We calculated maximum instantaneous d-shell moment and quasiparticle mass enhancement for 10 crystals of space group Cmmm. The method was PBEsol+DMFT. The program was w2dynamics. The results are listed below. Before these calculations, all structures had been relaxed with r2SCAN. The calculations assume a paramagnet at 600 K.

| crystal | max. instantaneous moment of a d shell (μB) | mass enhancement |
|---|---|---|
| RuW | 1.5 | 1.06 |
| VIr | 1.8 | 1.34 |
| CoIr2Sn3 | 1.4 | 1.27 |
| ZrTi3C4 | 1.5 | 1.03 |
| NbMo | 1.8 | 1.09 |
| TiTaMo4 | 1.7 | 1.09 |
| Pt3Rh | 1.3 | 1.10 |
| Al4Ni3Pt | 0.9 | 1.13 |
| Y3TiN4 | 1.4 | 1.11 |
| ZrNb3C4 | 1.7 | 1.05 |

The quasiparticle mass enhancements and the maximum instantaneous d-shell moments in this table are not clearly related. TiTaMo4 and Pt3Rh have nearly the same quasiparticle mass enhancement, 1.09 and 1.10. Their maximum instantaneous d-shell moments differ clearly, at 1.7 μB and 1.3 μB.